### Calculated electron affinity, mean nearest-neighbour distance and surface energy for films with (111) faces

VASP calculations with PBEsol gave the electron affinity, mean nearest-neighbour distance and surface energy of the 18 films with (111) faces set out in the table.

| crystal | crystal structure | film | electron affinity (eV) | mean nearest-neighbour distance (Å) | surface energy (J/m²) |
|---|---|---|---|---|---|
| Cs2SnCl6(111) | Fm-3m | 6.0 Å | 3.9 | 2.693 | 0.067 |
| Cs2ZrI6(111) | Fm-3m | 6.7 Å | 3.8 | 3.076 | 0.054 |
| K2S(111) | antifluorite | 4.2 Å | 1.2 | 3.180 | 0.190 |
| Cs2TiCl6(111) | Fm-3m | 5.9 Å | 4.3 | 2.599 | 0.070 |
| Mg2Si(111) | antifluorite | 3.7 Å | 2.8 | 2.695 | 0.720 |
| Rb2Se(111) | antifluorite | 18.4 Å | 1.3 | 3.440 | 0.152 |
| Mg2Ge(111) | antifluorite | 14.7 Å | 2.9 | 2.725 | 0.651 |
| Cs2TeI6(111) | Fm-3m | 13.4 Å | 4.3 | 3.165 | 0.060 |
| Mg2Sn(111) | antifluorite | 11.7 Å | 3.2 | 2.865 | 0.515 |
| SrF2(111) | fluorite | 16.6 Å | 1.2 | 2.486 | 0.381 |
| Mg2Pb(111) | antifluorite | 8.0 Å | 3.3 | 2.902 | 0.456 |
| CeO2(111) | fluorite | 12.5 Å | 4.4 | 2.315 | 0.800 |
| Cs2SnI6(111) | Fm-3m | 6.7 Å | 5.1 | 3.095 | 0.059 |
| Li2Se(111) | antifluorite | 17.2 Å | 1.5 | 2.556 | 0.335 |
| LaB6(111) | Pm-3m | 4.8 Å | 3.9 | 1.809 | 1.895 |
| PbF2(111) | fluorite | 6.8 Å | 2.0 | 2.410 | 0.207 |
| Na2O(111) | antifluorite | 12.8 Å | 1.4 | 2.395 | 0.373 |
| Na2Te(111) | antifluorite | 8.4 Å | 2.0 | 3.099 | 0.203 |

No obvious pattern links the surface energy of these crystals to their electron affinity.